## Table of density of states near the Fermi level, surface energy and mean nearest-neighbour distance for films with (11-20) faces

Listed here are 9 films with (11-20) faces with their density of states near the Fermi level, surface energy and mean nearest-neighbour distance. These are calculated values, obtained with PBEsol in CP2K 2026.2, not measurements.

| crystal | crystal structure | film | DOS within 0.2 eV of the Fermi level (states/eV per atom) | surface energy (J/m²) | mean nearest-neighbour distance (Å) |
|---|---|---|---|---|---|
| TaN(11-20) | WC type | 10.2 Å | 0.42 | 3.47 | 2.1516 |
| NbN(11-20) | WC type | 8.9 Å | 0.54 | 3.21 | 2.1540 |
| NbVCO(11-20) | R3m | 9.1 Å | 0.62 | 2.64 | 2.0103 |
| CoNiSi4(11-20) | R-3m | 3.8 Å | 0.51 | 1.76 | 2.2936 |
| NiAs(11-20) | NiAs type | 11.0 Å | 0.63 | 1.19 | 2.3726 |
| PtTeSe(11-20) | P3m1 | 7.8 Å | 0.71 | 1.01 | 2.5237 |
| LaAl2Ge2(11-20) | P-3m1 | 6.5 Å | 0.33 | 0.94 | 2.6618 |
| PdTe(11-20) | NiAs type | 10.4 Å | 0.61 | 0.71 | 2.7262 |
| SiSn(11-20) | NiAs type | 5.7 Å | 0.52 | 0.67 | 2.7441 |

Among these crystals the mean nearest-neighbour distance is largest for SiSn(11-20) and smallest for NbVCO(11-20), with values of 2.7441 Å and 2.0103 Å. The mean nearest-neighbour distance and the surface energy tend to run in opposite directions here. Where the mean nearest-neighbour distance is larger, the surface energy is mostly lower. One exception is TaN(11-20). Its mean nearest-neighbour distance is larger than that of NbVCO(11-20) (2.1516 Å against 2.0103 Å), yet its surface energy is higher (3.47 J/m² against 2.64 J/m²).